Comparison of basal-plane product of resistivity and mean free path, basal-plane Drude plasma energy and Fermi velocity across elemental crystals

For 6 elemental crystals, the basal-plane product of resistivity and mean free path, basal-plane Drude plasma energy and Fermi velocity were calculated with LDA, using VASP, and the results are collected in the following table.

| crystal | structure | basal-plane product of resistivity and mean free path (×10⁻¹⁶ Ω m²) | basal-plane Drude plasma energy (eV) | mean Fermi velocity (×10⁵ m/s) |
|---|---|---|---|---|
| Ti | P6/mmm | 11.40 | 3.634 | 2.4 |
| Fe | hcp | 4.51 | 6.898 | 3.9 |
| Zn | hcp | 10.15 | 8.660 | 14.7 |
| Ir | hcp | 4.89 | 8.726 | 5.4 |
| In | hcp | 7.50 | 9.984 | 14.3 |
| Al | hcp | 4.86 | 12.653 | 15.1 |

As a rule, though not without exceptions, the Fermi velocity is higher for those crystals whose basal-plane Drude plasma energy is higher. If Ir is compared with Zn, the tendency is seen to be reversed. The basal-plane Drude plasma energy of Ir (8.726 eV) is higher than that of Zn (8.660 eV), whereas its Fermi velocity (5.4 ×10⁵ m/s) is lower than that of Zn (14.7 ×10⁵ m/s).

If Zn is compared with Ir, the values of basal-plane Drude plasma energy, 8.660 eV and 8.726 eV, are seen to be close, while those of Fermi velocity, 14.7 ×10⁵ m/s and 5.4 ×10⁵ m/s, are not. The Fermi velocity ranges from 2.4 ×10⁵ m/s for Ti to 15.1 ×10⁵ m/s for Al.